### Crystals that contain barium, calculated elastic constant C33 and density

This table contains 9 crystals that contain barium and their elastic constant C33 and density, each calculated with PBEsol in Quantum ESPRESSO 7.5.

| crystal | C33 (GPa) | density (g/cm³) |
|---|---|---|
| Ba2ZrO4 (I4/mmm) | 204 | 6.117 |
| BaO2 (I4/mmm) | 147 | 5.754 |
| BaTaNO2 (P4mm) | 141 | 8.717 |
| BaSb2O6 (P-31m) | 104 | 5.537 |
| Ba2CaB2O6 (R-3m) | 83 | 4.788 |
| BaMg2Sb2 (P-3m1) | 69 | 4.509 |
| BaClF (P4/nmm) | 67 | 4.664 |
| BaAlSiH (P3m1) | 65 | 3.946 |
| BaZn (R-3m) | 54 | 5.311 |

The density and the elastic constant C33 generally rise together across the table. The tendency does not hold for BaZn and BaMg2Sb2. Although BaZn has the higher density, 5.311 g/cm³ compared with 4.509 g/cm³, its elastic constant C33 of 54 GPa is lower than the 69 GPa of BaMg2Sb2. Crystals that contain oxygen, 5 in number, average an elastic constant C33 of 136 GPa. The rest average 64 GPa.